## Mean nearest-neighbour distance and layer spacing in a set of sheets that contain fluorine

What follows is a table of 8 sheets that contain fluorine with their mean nearest-neighbour distance and layer spacing. None of the values is measured. All were calculated at the PET-MAD-S 1.6+D3(BJ) level using UPET.

| crystal | form | mean nearest-neighbour distance (Å) | layer spacing (Å) |
|---|---|---|---|
| SrSbSe2F | 2 layers | 2.58 | 14.335 |
| KYI2F2 | 2 layers | 2.63 | 10.858 |
| BaSnF4 | 2 layers | 2.32 | 10.844 |
| MoAsF | 2 layers | 2.29 | 6.097 |
| BiSbN2F2 | 2 layers | 2.07 | 5.826 |
| SnF4 | 3 layers | 1.95 | 3.914 |
| CdF2 | turned 180°, F over Cd | 2.25 | 3.696 |
| CuAgF4 | 2 layers | 1.86 | 2.929 |

The layer spacing spans from 2.929 Å for CuAgF4 up to 14.335 Å for SrSbSe2F. The layer spacing and the mean nearest-neighbour distance tend to move together. A larger layer spacing usually comes with a larger mean nearest-neighbour distance, but not in every case. The tendency does not always hold. For SrSbSe2F the layer spacing is 14.335 Å, for KYI2F2 it is 10.858 Å. The mean nearest-neighbour distance of SrSbSe2F is 2.58 Å, which is smaller than the 2.63 Å of KYI2F2.